### Formation energy, lattice parameter a and density of states near the Fermi level of crystals of the NiAs type

Here we look at 10 crystals of the NiAs type. The table shows their formation energy, lattice parameter a and density of states near the Fermi level. We calculated these values with AM05, using VASP 6.6.1. The average atomic mass is given for reference. It follows from the formula of each crystal.

\begin{tabular}{lrrrr}
\hline
crystal & formation energy (eV/atom) & a (Å) & mean atomic mass (u) & DOS within 0.2 eV of the Fermi level (states/eV per atom) \\
\hline
PtSn & -0.58 & 4.1192 & 156.9 & 0.36 \\
TiSn & -0.11 & 3.7752 & 83.3 & 0.86 \\
NbP & -1.05 & 3.2584 & 61.9 & 0.39 \\
TiGe & -0.45 & 3.5238 & 60.2 & 0.59 \\
ZnTe & -0.13 & 4.0103 & 96.5 & 0.27 \\
PtBi & -0.25 & 4.3632 & 202.0 & 0.47 \\
PtSb & -0.42 & 4.1657 & 158.4 & 0.45 \\
MnBi & 0.27 & 4.2235 & 132.0 & 0.53 \\
SiC & 0.41 & 2.8478 & 20.0 & 0.11 \\
SiGe & 0.27 & 3.7131 & 50.4 & 0.34 \\
\hline
\end{tabular}

The lattice parameter a and the mean atomic mass tend to move together. Where the lattice parameter a is larger, the mean atomic mass is usually higher too. A few crystals may not follow this. The trend has exceptions, and SiGe and NbP are one example. SiGe has a larger lattice parameter a than NbP (3.7131 Å versus 3.2584 Å). Still, the mean atomic mass of SiGe is lower (50.4 u versus 61.9 u). Let us start with the lattice parameter a. PtBi has the largest lattice parameter a in the table, at 4.3632 Å. SiC has the smallest, at 2.8478 Å. Now split the table into two groups. 3 crystals contain platinum. Their mean lattice parameter a is 4.2160 Å. The remaining crystals have a mean lattice parameter a of 3.6217 Å.